For 14 crystals that contain manganese I ran PBE calculations in VASP to get the Fermi velocity and maximum atomic spin moment. The values are in the table. I used structures relaxed beforehand with PBEsol.

| crystal | mean Fermi velocity (×10⁵ m/s) | max. spin moment of an atom (μB) |
|---|---|---|
| MnTe (NiAs type) | 3.229 | 3.71 |
| MnNiPd2 (Pmm2) | 2.299 | 3.56 |
| MnCo2Si (Heusler) | 5.268 | 2.94 |
| MnNiRhSn (F-43m) | 4.092 | 3.61 |
| Mn2FeNi (P4/mmm) | 2.463 | 2.85 |
| V2MnFe (P4/mmm) | 2.610 | 0.75 |
| NbMnC2 (Amm2) | 3.626 | 0.96 |
| MnPtAs (half-Heusler) | 6.367 | 3.75 |
| MnFe2Co (P4/mmm) | 2.146 | 2.31 |
| Mn2SeS (P3m1) | 1.669 | 4.35 |
| Mn3Zn (I4/mmm) | 3.021 | 2.42 |
| MnAs (NiAs type) | 3.341 | 2.57 |
| MnNiSb (half-Heusler) | 8.182 | 3.63 |
| MnInNi2 (Heusler) | 4.602 | 3.46 |

Sorting by the Fermi velocity does not bring the maximum atomic spin moment into any recognisable order. Mn2SeS has the largest maximum atomic spin moment in the table (4.35 μB), and V2MnFe has the smallest maximum atomic spin moment (0.75 μB). I split the table: the 3 crystals that contain iron average 1.97 μB in maximum atomic spin moment, the remaining ones 3.18 μB.